## Calculated band gap and ionisation energy of films with (100) faces

The band gap and ionisation energy of 16 films with (100) faces are listed in the table below. All values were calculated at the PBEsol level with VASP.

```
crystal,crystal structure,film,band gap (eV),ionisation energy (eV)
KMnCuS2(100),I-4m2,3.9 Å,0.174,3.2
AgBiTeO(100),P4/nmm,4.1 Å,0.429,4.2
AlInAg2Se4(100),I-4,15.0 Å,0.432,5.8
Zn2GeSnAs4(100),I-4,11.5 Å,0.459,5.0
Sc2AlN3(100),C2/m,13.8 Å,0.549,4.1
AlGa2SbAs2(100),Imm2,4.1 Å,0.983,5.0
Ag2Se(100),Cmcm,6.9 Å,1.125,5.2
SiGe(100),Imm2,"5.9 Å, H-capped",1.398,4.7
AlGa2As3(100),Imm2,4.0 Å,1.618,5.4
AlB2N3(100),I-4m2,5.4 Å,1.906,5.6
TiO2(100),–,"14 Å, O at the surface",2.154,7.6
TiGeO4(100),I-4m2,5.6 Å,2.275,6.8
RbPC2N2(100),–,"9 Å, P at the surface",2.817,5.2
MgSiO3(100),C2/m,15.5 Å,3.263,6.5
ZrO2(100),–,"10 Å, O at the surface",3.535,7.3
Sr2ZrHfO6(100),I4/m,8.6 Å,3.693,5.9
```

A tendency for the band gap to be larger in crystals whose ionisation energy is higher can be seen in the table. This tendency does not hold for AlInAg2Se4(100) and SiGe(100). Although AlInAg2Se4(100) has the higher ionisation energy of the two (5.8 eV against 4.7 eV), its band gap, 0.432 eV, is smaller than that of SiGe(100), 1.398 eV.